### Calculated mean nearest-neighbour distance, formation energy and band gap: crystals of space group Cmcm

What the table holds is the mean nearest-neighbour distance, formation energy and band gap of 9 crystals of space group Cmcm, and every value comes from a rev-vdW-DF2 calculation run in VASP.

| crystal | mean nearest-neighbour distance (Å) | formation energy (eV/atom) | band gap (eV) |
|---|---|---|---|
| B2SbN3 | 1.554 | −0.2202 | 0.0 |
| B3P2N | 1.594 | −0.3187 | 0.0 |
| Ge3SO6 | 1.767 | −1.3044 | 2.8 |
| Sn3SO6 | 1.856 | −1.4570 | 2.5 |
| Pb3SO6 | 1.893 | −1.4447 | 2.7 |
| AgBiCl2O | 2.476 | −0.9236 | 1.1 |
| TiSe5 | 2.522 | −0.5873 | 0.0 |
| Ge2SbS2I3 | 2.754 | −0.4786 | 0.7 |
| CeTe3 | 3.179 | −0.9819 | 0.0 |

Look at this series, where one element moves down its group and nothing else changes: Ge3SO6 2.8 eV, Sn3SO6 2.5 eV, Pb3SO6 2.7 eV. The band gap goes up at some steps and down at others. Broadly, crystals with a higher formation energy have a smaller band gap, though not every pair follows this. Not every pair fits. With −0.4786 eV/atom, Ge2SbS2I3 has a higher formation energy than CeTe3 (−0.9819 eV/atom), and still its band gap of 0.7 eV is larger than that of CeTe3, 0.0 eV. Next, Ge3SO6 and Sn3SO6 give us one more exception. Even though Ge3SO6 has the higher formation energy (−1.3044 eV/atom, compared with −1.4570 eV/atom for Sn3SO6), the band gap of Ge3SO6 is larger, at 2.8 eV against 2.5 eV. Averaging the band gap over the 4 crystals that contain oxygen gives 2.3 eV. Over the others it gives 0.1 eV.